The table below lists the elastic constant C44, bulk modulus and volume per atom of 10 crystals that contain tin, as calculated with MACE-MPA-0+D3(BJ) in MACE.

| crystal | C44 (GPa) | bulk modulus (GPa) | volume per atom (Å³) |
|---|---|---|---|
| TiSnSe2S2 (P3m1) | 6 | 33 | 22.27 |
| Mg2TiSnO6 (R3) | 72 | 159 | 10.96 |
| ZrSn3Se8 (P-3m1) | 8 | 26 | 25.48 |
| Sn2TeS3 (R-3m) | 21 | 42 | 24.97 |
| Ca2TiSnO6 (Fm-3m) | 37 | 175 | 12.36 |
| Ba3SnO5 (I4/mcm) | 38 | 66 | 18.74 |
| Sr6SnPbO2 (P4/mmm) | 43 | 49 | 26.70 |
| Si4SnC5 (I-4m2) | 164 | 207 | 11.32 |
| KLaHfSnO6 (P4/mmm) | 75 | 165 | 13.68 |
| Mg3ZnSi2Sn2O12 (R3) | 54 | 162 | 10.19 |

Across the table, crystals with a higher elastic constant C44 mostly have a higher bulk modulus as well, although the link is not strict. Not every pair fits the tendency. The elastic constant C44 of Mg2TiSnO6 (72 GPa) is higher than that of Ca2TiSnO6 (37 GPa), but the bulk modulus of Mg2TiSnO6, 159 GPa, is lower than the 175 GPa found for Ca2TiSnO6. Calculations of this kind do not show whether all of these crystals can be made, and some of them exist only on paper.